Listed are 7 crystals of space group Cmmm that contain oxygen with their effective hole mass and band gap, all calculated with PW91 as implemented in SIESTA 5.4.2.

```
crystal     hole mass (mₑ)  band gap (eV)
Y3NbO7                1.52           2.59
SiSn3O8               1.68           0.42
Sr3ZrSn2O9            1.18           1.90
VGaO4                 1.88           0.41
ZrHfO4                2.04           3.48
ZrTiO4                1.98           2.02
ZrGeO4                1.71           1.03
```

No clear link between band gap and effective hole mass appears among these crystals. For the 4 crystals that contain zirconium, the mean band gap comes to 2.11 eV, while the other crystals give 1.14 eV.